Films with (110) faces that contain aluminium: surface energy and mean nearest-neighbour distance

Below are EAM results for 10 films with (110) faces that contain aluminium. The calculations were run in LAMMPS and give the surface energy and mean nearest-neighbour distance of each crystal.

<table>
<tr><th>crystal</th><th>crystal structure</th><th>film</th><th>surface energy (J/m²)</th><th>mean nearest-neighbour distance (Å)</th></tr>
<tr><td>Al3Ag(110)</td><td>P2/c</td><td>14.3 Å</td><td>1.1</td><td>2.81</td></tr>
<tr><td>Al(110)</td><td>fcc</td><td>5.6 Å</td><td>1.0</td><td>2.80</td></tr>
<tr><td>Al7Cu(110)</td><td>Pmmm</td><td>6.8 Å</td><td>1.0</td><td>2.75</td></tr>
<tr><td>Al5NiAg2(110)</td><td>Pmm2</td><td>9.3 Å</td><td>1.0</td><td>2.73</td></tr>
<tr><td>Ti2AlCu(110)</td><td>Pmmm</td><td>4.7 Å</td><td>1.2</td><td>2.71</td></tr>
<tr><td>AlCoAgPt(110)</td><td>F-43m</td><td>6.4 Å</td><td>1.4</td><td>2.54</td></tr>
<tr><td>AlFe3(110)</td><td>Fm-3m</td><td>4.1 Å</td><td>1.5</td><td>2.49</td></tr>
<tr><td>Al5CoNi4(110)</td><td>P4/m</td><td>13.7 Å</td><td>2.5</td><td>2.44</td></tr>
<tr><td>AlFe2Co3(110)</td><td>P4/mmm</td><td>4.0 Å</td><td>1.7</td><td>2.44</td></tr>
<tr><td>Al2CoNi(110)</td><td>P4/mmm</td><td>6.1 Å</td><td>2.5</td><td>2.43</td></tr>
</table>

Crystals with a higher surface energy tend to have a smaller mean nearest-neighbour distance. The trend is not strict. Compare Al3Ag(110) with Al7Cu(110). The surface energy is 1.1 J/m² for Al3Ag(110) and 1.0 J/m² for Al7Cu(110). The mean nearest-neighbour distance, however, is 2.81 Å for Al3Ag(110) and 2.75 Å for Al7Cu(110), so that of Al3Ag(110) is larger. The mean nearest-neighbour distance of Al3Ag(110) is the largest in this set, at 2.81 Å. At the other end, Al2CoNi(110) has a mean nearest-neighbour distance of 2.43 Å.